This table covers 9 crystals that contain titanium. The columns give effective electron masses, calculated with LDA in FLEUR MaX-R8.1. The crystal structures were relaxed beforehand with PBE, a different method. The mean atomic mass comes from the formula, not from the calculations. Limitation: the calculations do not establish that each crystal can be made. Some are purely hypothetical.

| crystal | mean atomic mass (u) | electron mass (mₑ) |
|---|---|---|
| Ca2TiPbO6 (Fm-3m) | 43 | 0.38 |
| TiSnPb2O6 (Fm-3m) | 68 | 0.29 |
| CaTiO3 (cubic perovskite) | 27 | 0.55 |
| TiSiO4 (P-42_1m) | 23 | 1.95 |
| BaTiO3 (Amm2) | 47 | 0.81 |
| CaTi2SnO6 (P4/mmm) | 35 | 0.60 |
| SrTiO3 (cubic perovskite) | 37 | 0.55 |
| Sr2TiPbO6 (Fm-3m) | 53 | 0.37 |
| BaTiSnPbO6 (F-43m) | 61 | 0.44 |

Where the effective electron mass is larger, the mean atomic mass is mostly lower. Compare BaTiO3 and CaTiO3. For BaTiO3, the effective electron mass is 0.81 mₑ, for CaTiO3 it is 0.55 mₑ. So the effective electron mass of BaTiO3 is larger. But the mean atomic mass of BaTiO3, 47 u, is higher than that of CaTiO3, 27 u. Split the table by whether the crystals contain lead. The 4 that do have a mean effective electron mass of 0.37 mₑ. The others have a mean of 0.89 mₑ.